Calculations with LDA in SIESTA gave the minimum direct gaps of the 13 crystals that contain oxygen shown below. The geometries come from an earlier relaxation with r2SCAN. Mean atomic mass is determined by the formula and was not calculated.

```
crystal    structure  minimum direct gap (eV)  mean atomic mass (u)
Ca4Bi2O       I4/mmm                    1.137                 84.90
Ba2HfO4       I4/mmm                    3.546                 73.88
BaSn2PbO6     P4/mmm                    1.387                 67.79
Sn2OF2      P4_2/nmc                    2.290                 58.28
Sr2HfSnO6      Fm-3m                    3.870                 56.84
Sr2TaInO6       I4/m                    3.987                 56.70
Ba2ScNbO6     P4/mmm                    0.636                 50.85
Nb2O5           P2/m                    2.364                 37.97
Nb2O5         I4/mmm                    0.831                 37.97
CaCo2O4         Pnma                    0.200                 31.71
MgZnO2      I4_1/amd                    3.131                 30.42
LiNbO3           R3c                    3.517                 29.57
ScPO4       I4_1/amd                    4.697                 23.32
```

The largest minimum direct gap in the table belongs to ScPO4 (4.697 eV), the smallest to CaCo2O4 (0.200 eV). The data give no clear trend of minimum direct gap with mean atomic mass.